Computed band gap and ionisation energy across films with (10-10) faces that contain selenium

Calculations with PBE in SIESTA 5.4.2 give the band gap and ionisation energy shown here. The set holds 6 films with (10-10) faces that contain selenium.

| crystal | crystal structure | film | band gap (eV) | ionisation energy (eV) |
|---|---|---|---|---|
| Zn4TeSe3(10-10) | – | 14 Å, Te at the surface | 0.975 | 4.7 |
| AlInSe3(10-10) | R32 | 7.8 Å | 1.013 | 5.5 |
| CdPbSeS(10-10) | P6_3mc | 3.6 Å | 1.363 | 5.1 |
| Cd6TeSe2S3(10-10) | P31m | 13.0 Å | 1.429 | 5.6 |
| ZnSe(10-10) | – | 14 Å, Se at the surface | 1.703 | 5.7 |
| Zn4Se3S(10-10) | – | 14 Å, S at the surface | 1.806 | 5.8 |

At the top of the range is Zn4Se3S(10-10), with the highest ionisation energy: 5.8 eV. At the bottom is Zn4TeSe3(10-10), with 4.7 eV. There is a tendency here. Crystals with a higher ionisation energy mostly show a larger band gap too. Not every crystal fits. AlInSe3(10-10) has a higher ionisation energy than CdPbSeS(10-10) (5.5 eV against 5.1 eV), but a smaller band gap (1.013 eV against 1.363 eV).